**Table of mean nearest-neighbour distance, density and formation energy for a set of crystals of space group Pm that contain sulfur**

For 7 crystals of space group Pm that contain sulfur, the mean nearest-neighbour distance, density and formation energy have been calculated with PBE, using GPAW 26.7.0. The results are collected in the table below. The mean atomic mass is given by the composition and is therefore independent of the calculations reported here.

```json
[
  {"crystal": "TaNbS5", "mean nearest-neighbour distance (Å)": 2.392, "mean atomic mass (u)": 62, "density (g/cm³)": 4.2, "formation energy (eV/atom)": -0.6332},
  {"crystal": "Cd3HgS4", "mean nearest-neighbour distance (Å)": 2.565, "mean atomic mass (u)": 83, "density (g/cm³)": 5.3, "formation energy (eV/atom)": -0.5403},
  {"crystal": "Zn2Hg2TeSeS2", "mean nearest-neighbour distance (Å)": 2.467, "mean atomic mass (u)": 100, "density (g/cm³)": 6.3, "formation energy (eV/atom)": -0.4087},
  {"crystal": "Cd2Hg2TeSeS2", "mean nearest-neighbour distance (Å)": 2.639, "mean atomic mass (u)": 112, "density (g/cm³)": 6.3, "formation energy (eV/atom)": -0.3844},
  {"crystal": "Zn2Pb2Se3S", "mean nearest-neighbour distance (Å)": 2.617, "mean atomic mass (u)": 102, "density (g/cm³)": 6.6, "formation energy (eV/atom)": -0.4743},
  {"crystal": "Cd2Pb2Se3S", "mean nearest-neighbour distance (Å)": 2.875, "mean atomic mass (u)": 114, "density (g/cm³)": 7.3, "formation energy (eV/atom)": -0.5127},
  {"crystal": "Hg2Pb2Se3S", "mean nearest-neighbour distance (Å)": 2.734, "mean atomic mass (u)": 136, "density (g/cm³)": 7.5, "formation energy (eV/atom)": -0.3443}
]
```

The table shows a tendency for formation energy and mean atomic mass to increase together, though not without exceptions. This does not hold for Zn2Hg2TeSeS2 and Cd2Pb2Se3S. The formation energy is −0.4087 eV/atom for Zn2Hg2TeSeS2 and −0.5127 eV/atom for Cd2Pb2Se3S, while the mean atomic mass is 100 u and 114 u, so the mean atomic mass of Zn2Hg2TeSeS2 is lower. A distinction can be drawn between the 4 crystals that contain mercury, with a mean formation energy of −0.4194 eV/atom, and the rest, with −0.5401 eV/atom. In the series Zn2Pb2Se3S −0.4743 eV/atom, Cd2Pb2Se3S −0.5127 eV/atom, Hg2Pb2Se3S −0.3443 eV/atom, only one element changes, moving down a single group of the periodic table, yet the formation energy does not change in one direction throughout.